Calculated defect formation energy, outward shift of the neighbours and gap between filled and empty levels of point defects in crystals that contain gold

Using r2SCAN in VASP, we obtain the defect formation energy, outward shift of the neighbours and gap between filled and empty levels of 10 point defects in crystals that contain gold. The table below lists the results.

| crystal | crystal structure | defect | defect formation energy (eV) | mean outward shift of neighbours (Å) | gap between filled and empty levels (eV) |
|---|---|---|---|---|---|
| YAuSn | half-Heusler | Sn-on-Au antisite, cell of 24 atoms | 3.347 | 0.116 | 0.00 |
| Au2O | Pn-3m | O vacancy, cell of 23 atoms | 0.305 | -0.364 | 0.96 |
| Au2O3 | Fdd2 | O vacancy (2-fold site), cell of 29 atoms | 0.654 | -0.176 | 0.86 |
| Au2Pb | cubic Laves | Au vacancy, cell of 23 atoms | 0.561 | -0.051 | 0.00 |
| Sr2Au2AsP | P-6m2 | Au vacancy (next to 3 P), cell of 23 atoms | 0.879 | 0.020 | 0.00 |
| SrAu2O4 | I4_1/a | Au vacancy, cell of 27 atoms | 4.601 | 0.166 | 0.06 |
| Al2CuAuO4 | P-6m2 | O vacancy (next to 3 Al and 1 Cu), cell of 31 atoms | 6.131 | -0.086 | 1.38 |
| AgAuTe4 | P2/c | Ag vacancy, cell of 23 atoms | 0.768 | -0.063 | 0.00 |
| Y3Au3Sb4 | I-43d | Au-on-Sb antisite, cell of 40 atoms | 1.261 | 0.056 | 0.00 |
| YAuO2 | P6_3/mmc | O vacancy, cell of 31 atoms | 3.913 | -0.179 | 2.87 |

Crystals with a larger gap between filled and empty levels tend to have a smaller outward shift of the neighbours, though the relation is not strict. Compared with the Au vacancy in Au2Pb, the Au vacancy in SrAu2O4 has a larger gap between filled and empty levels, 0.06 eV against 0.00 eV, but an outward shift of the neighbours that is larger, 0.166 Å against -0.051 Å. The mean gap between filled and empty levels is 1.23 eV among the 5 crystals that contain oxygen and 0.00 eV among the others. Each defect is neutral, and its energy counts the atoms it adds or removes against the pure elements.